The table lists the maximum zone-centre phonon frequency without LO shift, Young's modulus and Debye temperature of 12 crystals of three elements, calculated with PET-OMat-S in UPET 0.3.1.

| crystal | structure | max. phonon at Γ, no LO shift (cm⁻¹) | Young's modulus (GPa) | elastic Debye temperature (K) |
|---|---|---|---|---|
| Pt4Bi7Sb | R3 | 144.7 | 61.7 | 152.1 |
| CsZr2P2 | I4/mmm | 325.6 | 28.5 | 172.8 |
| AlGaBi2 | I-42d | 269.3 | 52.3 | 185.8 |
| Li2IrO3 | C2/m | 859.0 | 52.0 | 272.2 |
| HfNb4C3 | P6_3/mmc | 625.4 | 188.3 | 393.9 |
| Co2NiPt | Cmmm | 258.4 | 253.0 | 405.1 |
| HfZnN2 | I4_1/amd | 562.7 | 231.2 | 445.8 |
| B2TeS2 | I4_1md | 747.0 | 133.3 | 466.9 |
| TaNbP4 | Cm | 387.6 | 219.1 | 470.9 |
| Si8Ge3C5 | Cm | 781.4 | 209.3 | 653.3 |
| Ti6BC3 | Amm2 | 702.3 | 327.8 | 765.5 |
| CrMoC2 | P6_3/mmc | 747.2 | 582.3 | 874.2 |

As a tendency, crystals with a higher Debye temperature also showed a higher Young's modulus. One exception was Si8Ge3C5: its Debye temperature was higher than that of Co2NiPt (653.3 K against 405.1 K), yet its Young's modulus was lower (209.3 GPa against 253.0 GPa).